### Crystals of space group P4mm that contain lead: band gap and formation energy

This table collects calculated band gap and formation energy for 6 crystals of space group P4mm that contain lead, obtained with LDA as implemented in GPAW. From the formula alone follows the mean atomic mass, so this column is not a calculated result.

| crystal | band gap (eV) | formation energy (eV/atom) | mean atomic mass (u) |
|---|---|---|---|
| Mn2Al2GePb | 0.0 | 0.0464 | 74 |
| Mn2Al2SiPb | 0.0 | 0.0248 | 67 |
| Mn2Al2SnPb | 0.0 | 0.0573 | 82 |
| ZrTi2Pb3O9 | 1.5 | −2.6733 | 64 |
| ZrHfPb2O6 | 2.1 | −2.8123 | 78 |
| ZrSnPb2O6 | 2.3 | −2.2639 | 72 |

In general, a higher formation energy goes with a smaller band gap in this table, though not in every case. One case against the tendency: ZrSnPb2O6, with a higher formation energy than ZrTi2Pb3O9 (−2.2639 eV/atom against −2.6733 eV/atom), has a band gap of 2.3 eV, which is larger than the 1.5 eV of ZrTi2Pb3O9. Averaged over the 3 crystals that contain oxygen, the band gap is 2.0 eV, compared with 0.0 eV for the rest.